Calculated lattice parameter a, formation energy and density for crystals of space group P4/nmm that contain bromine

The following 11 crystals of space group P4/nmm that contain bromine were calculated with PET-OMat-S in UPET. The table gives their lattice parameter a, formation energy and density.

```json
[
  {"crystal": "Ag2IBr", "a (Å)": 4.2740, "formation energy (eV/atom)": -0.356, "density (g/cm³)": 6.5},
  {"crystal": "PbIBr", "a (Å)": 5.4636, "formation energy (eV/atom)": -0.851, "density (g/cm³)": 6.0},
  {"crystal": "SrIBr", "a (Å)": 5.5081, "formation energy (eV/atom)": -2.016, "density (g/cm³)": 4.2},
  {"crystal": "HfBrCl", "a (Å)": 4.5800, "formation energy (eV/atom)": -0.758, "density (g/cm³)": 7.2},
  {"crystal": "ZrBrCl", "a (Å)": 4.6707, "formation energy (eV/atom)": -1.086, "density (g/cm³)": 4.8},
  {"crystal": "TiBrCl", "a (Å)": 4.5938, "formation energy (eV/atom)": -1.103, "density (g/cm³)": 4.0},
  {"crystal": "CrBrCl", "a (Å)": 4.5883, "formation energy (eV/atom)": -0.539, "density (g/cm³)": 4.1},
  {"crystal": "CsLiBrCl", "a (Å)": 5.1581, "formation energy (eV/atom)": -1.911, "density (g/cm³)": 3.3},
  {"crystal": "CsLiBr2", "a (Å)": 5.2332, "formation energy (eV/atom)": -1.795, "density (g/cm³)": 3.6},
  {"crystal": "SnIBr", "a (Å)": 5.3953, "formation energy (eV/atom)": -0.676, "density (g/cm³)": 4.9},
  {"crystal": "CdIBr", "a (Å)": 5.2185, "formation energy (eV/atom)": -0.494, "density (g/cm³)": 5.3}
]
```

As a rule, the density rises as the formation energy rises, although individual crystals deviate. The tendency does not hold for CrBrCl and PbIBr. Although CrBrCl has a higher formation energy (−0.539 eV/atom against −0.851 eV/atom), its density is lower (4.1 g/cm³ against 6.0 g/cm³). The formation energy ranges from −2.016 eV/atom for SrIBr to −0.356 eV/atom for Ag2IBr.